Densities of states near the Fermi level of crystals that contain tungsten

Here are 7 crystals that contain tungsten. The columns show densities of states near the Fermi level. These are calculated values. The method is LDA, and the program is SIESTA. The structures came from an earlier relaxation. That relaxation used r2SCAN+D3(BJ). The mean atomic mass comes straight from the chemical formula. It is not part of the calculations.

```
crystal,mean atomic mass (u),DOS within 0.2 eV of the Fermi level (states/eV per atom)
V2WSe4S2 (P3m1),73.97,0.36
NbW2S6 (Cm),72.55,0.33
Ta2WSe4S2 (P3m1),102.86,0.55
W2N3 (P6_3/mmc),81.94,0.43
NbWTe4 (Cm),131.19,0.53
NbWS4 (Cm),67.50,0.44
NbWMoS6 (Cm),62.78,0.32
```

Ta2WSe4S2 has the highest density of states near the Fermi level in the table, at 0.55 states/eV per atom. NbWMoS6 has the lowest, at 0.32 states/eV per atom. Compare the mean atomic mass with the density of states near the Fermi level. Crystals with a higher mean atomic mass mostly have a higher density of states near the Fermi level too. This is a tendency, not a rule. V2WSe4S2 and NbWS4 break this trend. V2WSe4S2 has the higher mean atomic mass of the two, 73.97 u against 67.50 u. Yet its density of states near the Fermi level is lower: 0.36 states/eV per atom against 0.44 states/eV per atom.